The following table reports calculated maximum gap near the Fermi level and maximum atomic spin moment for 12 germanium vacancies. The calculations were made with PBE, and SIESTA was used throughout. These calculations start from structures that had been relaxed with PBEsol.

```
crystal     crystal structure                                                                defect  max. gap near the Fermi level (eV)  max. spin moment of an atom (μB)
GeBi2Te4                    –                                   Ge vacancy, sheet, cell of 27 atoms                                0.43                               0.0
ZnGeO3                    R-3                                          Ge vacancy, cell of 39 atoms                                2.09                               0.5
Mg2GeSnO6                  R3                                          Ge vacancy, cell of 39 atoms                                2.16                               0.5
Si2GeN4                    Cc                                          Ge vacancy, cell of 27 atoms                                2.78                               0.6
GeSnO4                 Pmn2_1                                          Ge vacancy, cell of 23 atoms                                0.92                               0.7
ZrGe3O8                  Pmmm                            Ge vacancy (site 3 of 3), cell of 35 atoms                                0.96                               0.8
SiGe3Sn2N8                 Pm                            Ge vacancy (site 3 of 3), cell of 27 atoms                                0.27                               0.8
Si2GeO6                    C2                                          Ge vacancy, cell of 35 atoms                                3.36                               0.9
Si3Ge3N8                   Pm                            Ge vacancy (site 1 of 3), cell of 27 atoms                                2.58                               0.9
Ge2SiN4                P2_1/m                            Ge vacancy (site 1 of 2), cell of 27 atoms                                2.11                               1.0
ZrGeO4                   Cmmm                                          Ge vacancy, cell of 23 atoms                                2.20                               1.0
MgGeN2                   P3m1  Ge vacancy, +2% biaxial strain in the (0001) plane, cell of 35 atoms                                0.42                               1.4
```

At the upper end of the range in maximum gap near the Fermi level stands the Ge vacancy in Si2GeO6, with 3.36 eV. At the lower end stands the Ge vacancy in SiGe3Sn2N8, with 0.27 eV. The values of the maximum atomic spin moment and those of the maximum gap near the Fermi level vary independently of one another, as far as this table shows.